## Calculated band gaps for crystals that contain indium

Below you'll find band gaps for 16 crystals that contain indium. These are calculated values. I used VASP with LAK. All crystal structures come from an earlier relaxation with PBEsol. The mean atomic mass isn't a calculated result. It follows from the formula. One caveat: some of these crystals exist only on paper. Whether all of them can be made is not shown by these calculations.

\begin{tabular}{lrr}
\hline
crystal & mean atomic mass (u) & band gap (eV) \\
\hline
ScAlInN3 (Imm2) & 38.13 & 2.7 \\
In4Si2GeSnO14 (Cm) & 42.31 & 3.1 \\
Sc2GaIn3N6 (Cm) & 49.01 & 2.2 \\
Y2ScInN4 (C2/m) & 49.20 & 1.6 \\
Y2In3N5 (R-3m) & 59.23 & 2.0 \\
TaInO4 (P2/c) & 59.96 & 4.5 \\
Na4In2SbAs (P4/mmm) & 64.79 & 0.0 \\
Ga3In2As3P2 (Imm2) & 72.55 & 1.2 \\
In2AgAuO4 (P-6m2) & 74.81 & 0.2 \\
In2Ni3Cu3Sb2 (Pmm2) & 83.99 & 0.0 \\
AlInSbAs (Pm) & 84.62 & 0.4 \\
AlIn4As5 (Cm) & 86.09 & 1.0 \\
InSe (Pnnm) & 96.90 & 1.0 \\
In3Sb2As (P3m1) & 110.48 & 0.0 \\
In3Sn2 (Fmmm) & 116.38 & 0.0 \\
LaInRh2Pb (I4mm) & 133.35 & 0.0 \\
\hline
\end{tabular}

Of these crystals, 3 contain oxygen. Their mean band gap is 2.6 eV, against 0.9 eV for the rest. If you sort by band gap, the mean atomic mass mostly drops as you go. A larger band gap tends to mean a lower mean atomic mass. Na4In2SbAs and InSe are a counterexample. With 1.0 eV against 0.0 eV, InSe has the larger band gap. But its mean atomic mass is higher: 96.90 u, against 64.79 u for Na4In2SbAs.